Sheets that contain selenium: interlayer binding energy, mean nearest-neighbour distance and minimum direct gap

The table lists the interlayer binding energy, mean nearest-neighbour distance and minimum direct gap of 7 sheets that contain selenium, calculated with rev-vdW-DF2 in VASP 6.6.1.

\begin{tabular}{lrrrr}
\hline
crystal & form & binding energy of the two layers (J/m²) & mean nearest-neighbour distance (Å) & minimum direct gap (eV) \\
\hline
GeSe & parallel, Ge over Se & 0.1573 & 2.5580 & 1.84 \\
WSe2 & parallel, Se over Se & 0.2293 & 2.5445 & 1.60 \\
MoSe2 & turned 180°, Se over a hollow & 0.3257 & 2.5387 & 1.48 \\
GaSe & turned 180°, Se over Ga & 0.2438 & 2.4679 & 1.43 \\
WTeSe & turned 180°, Te over Se & 0.2389 & 2.6148 & 0.83 \\
Ga2TeSe & turned 180°, Se over Ga & 0.2451 & 2.5216 & 0.81 \\
PbSe & parallel, Pb over Se & 0.1696 & 2.8136 & 0.60 \\
\hline
\end{tabular}

The mean nearest-neighbour distance peaks at 2.8136 Å for PbSe and bottoms out at 2.4679 Å for GaSe. The table shows a tendency for the interlayer binding energy to decrease as the mean nearest-neighbour distance increases. MoSe2 and GaSe go against this tendency: MoSe2 has the larger mean nearest-neighbour distance (2.5387 Å against 2.4679 Å), yet its interlayer binding energy is higher (0.3257 J/m² against 0.2438 J/m²).